Calculated values of maximum atomic spin moment and maximum gap near the Fermi level for point defects in crystals that contain oxygen

The table lists the maximum atomic spin moment and maximum gap near the Fermi level of 13 point defects in crystals that contain oxygen, calculated with mTASK in VASP. Prior to these calculations, the structures were relaxed with r2SCAN.

```
crystal   crystal structure                      defect  max. spin moment of an atom (μB)  max. gap near the Fermi level (eV)
GaAgO2                 R-3m  Pb-doped, cell of 28 atoms                             0.217                                 1.7
Ag3SeNO3                R3c  Bi-doped, cell of 32 atoms                             0.152                                 0.8
In2O3                  R-3c                      25% Li                             0.420                                 3.3
BaTiO3                 P4mm   W-doped, cell of 40 atoms                             0.534                                 2.4
MgO2                   Pa-3                     3.12% B                             0.153                                 2.9
NbInO4                 P2/c  Cd-doped, cell of 24 atoms                             0.165                                 4.2
RhBO3                  R-3c  Pt-doped, cell of 40 atoms                             0.500                                 1.3
YVO4                 I4_1/a  Hf-doped, cell of 24 atoms                             0.217                                 3.4
LiTaO3                  R3c  Al-doped, cell of 40 atoms                             0.561                                 3.2
Sr3AlO4F             I4/mcm  Cd-doped, cell of 36 atoms                             0.227                                 5.2
BaMoO4               I4_1/a  Na-doped, cell of 24 atoms                             0.143                                 5.0
ZrO2                 Pca2_1                    12.5% Cd                             0.474                                 4.4
MgO               rock salt  Ag-doped, cell of 32 atoms                             0.438                                 4.9
```

The maximum gap near the Fermi level spans from 0.8 eV for Bi-doped Ag3SeNO3 to 5.2 eV for Cd-doped Sr3AlO4F. Across these crystals, the maximum gap near the Fermi level does not follow the maximum atomic spin moment in any clear way. Although their maximum atomic spin moment is almost equal, at 0.152 μB for Bi-doped Ag3SeNO3 and 0.153 μB for MgO2 with 3.12% B, the two differ clearly in maximum gap near the Fermi level: 0.8 eV against 2.9 eV.